Calculations with PBEsol in the unnamed plane-wave code provided the volume per atom and product of resistivity and mean free path of 12 crystals that contain copper, which are listed in the table below.

```
crystal   structure  volume per atom (Å³)  resistivity × mean free path (×10⁻¹⁶ Ω m²)
InCuSn2       P-6m2                 22.75                                         9.2
Cu4AgSn       F-43m                 13.92                                         9.4
CuIr         P4/mmm                 12.89                                         4.4
Cu3Sn         Fm-3m                 13.87                                        10.0
CuO        P4_2/mmc                 10.67                                        11.8
AlCuPt         P3m1                 13.82                                         8.2
Al2CuAu        P3m1                 15.13                                        10.6
InCu2Au      P4/mmm                 15.04                                         8.4
In2CuRh      P4/mmm                 16.30                                        11.3
TaCuRhRu       P4mm                 13.98                                        15.2
NiCuSn2       P-3m1                 17.43                                         9.4
Ga2Cu3         R-3m                 12.83                                        10.5
```

Within this set, the product of resistivity and mean free path does not follow the volume per atom in any clear way.